Calculated values of effective electron mass and minimum direct gap across crystals of space group R3m

Using LAK as implemented in VASP, we computed the effective electron mass and minimum direct gap of 10 crystals of space group R3m. The table below summarizes these values.

```
crystal     electron mass (mₑ)  minimum direct gap (eV)
YAlN2                    0.273                    3.133
ScGaO3                   0.303                    2.685
SiSnC2                   0.324                    2.832
ScBiO3                   0.349                    2.040
Si4SnC5                  0.385                    3.197
MgAl2O4                  0.391                    5.696
HfSnO3                   0.411                    3.296
Cs2CdSeSO6               0.659                    3.978
LuScO3                   0.911                    3.896
NaPCO                    1.386                    3.362
```

- As a rule, though not without exceptions, a larger effective electron mass goes along with a larger minimum direct gap in this set.
- The trend does not hold for ScBiO3 and YAlN2. Although the effective electron mass of ScBiO3, 0.349 mₑ, is larger than that of YAlN2, 0.273 mₑ, its minimum direct gap is smaller, at 2.040 eV against 3.133 eV.
- Among these crystals, NaPCO has the largest effective electron mass at 1.386 mₑ, while YAlN2 has the smallest at 0.273 mₑ.